The table lists the band gaps of 9 crystals that contain rubidium, calculated with r2SCAN+rVV10 in VASP 6.6.1. The geometries come from an earlier relaxation with PBEsol. No calculation is needed for the mean atomic mass, which follows from the formula.

```
crystal         structure  mean atomic mass (u)  band gap (eV)
Rb2GeSnI6          P4/mmm                 112.4          0.000
Cs2Rb2IN               Pm                  96.3          0.000
Rb2MnTe2             Ibam                  96.2          1.638
Rb2Se        antifluorite                  83.3          2.145
Rb2TeBr3Cl3           R3m                  71.6          2.369
RbSbO2               C2/c                  59.8          2.453
RbLiTa2O6            Pmm2                  55.0          2.601
RbO                 P-62m                  50.7          2.451
RbSO2F             P2_1/m                  33.7          4.543
```

A mean band gap of 3.012 eV holds for the 4 crystals that contain oxygen, and one of 1.230 eV for the others. Crystals with a larger band gap tend to have a lower mean atomic mass. An exception is RbSbO2: its band gap is larger than that of RbO (2.453 eV against 2.451 eV), yet its mean atomic mass is higher (59.8 u against 50.7 u).

Calculations of this kind do not show whether all of these crystals can be made, and some exist only on paper.